### Table of net spin moment per atom, Fermi velocity and density of states near the Fermi level for crystals that contain zinc

Listed here are net spin moment per atom, Fermi velocity and density of states near the Fermi level for 7 crystals that contain zinc. The values were obtained from calculations with LDA (VWN) in FLEUR MaX-R8.1. All structures had previously been relaxed using PBEsol. Unlike the other columns, the mean atomic mass follows from the formula alone.

| crystal | mean atomic mass (u) | net moment per atom (μB) | mean Fermi velocity (×10⁵ m/s) | DOS within 0.2 eV of the Fermi level (states/eV per atom) |
|---|---|---|---|---|
| GdZn (CsCl type) | 111.31 | 3.7 | 3.1 | 1.032 |
| MnZn (CsCl type) | 60.16 | 1.4 | 2.8 | 0.605 |
| LaMnZn2 (P4/mmm) | 81.15 | 0.8 | 3.4 | 0.813 |
| Zn2CrAu (P4/mmm) | 94.93 | 0.8 | 3.7 | 0.532 |
| MnZn2Au (P4/mmm) | 95.67 | 0.6 | 5.3 | 0.463 |
| MnZn3 (Cu3Au type) | 62.77 | 0.5 | 4.3 | 0.556 |
| Zn2CoAu (P4/mmm) | 96.67 | 0.0 | 4.1 | 0.484 |

At the top of the range in net spin moment per atom stands GdZn with 3.7 μB. At the bottom stands Zn2CoAu with 0.0 μB. Where the net spin moment per atom is larger, the Fermi velocity is usually lower. One exception is given by MnZn2Au and Zn2CoAu, with values of net spin moment per atom of 0.6 μB and 0.0 μB and values of Fermi velocity of 5.3 ×10⁵ m/s and 4.1 ×10⁵ m/s. Here the crystal with the larger net spin moment per atom, MnZn2Au, has the higher Fermi velocity. The 3 crystals that contain gold have a mean net spin moment per atom of 0.5 μB, against 1.6 μB for the remaining crystals.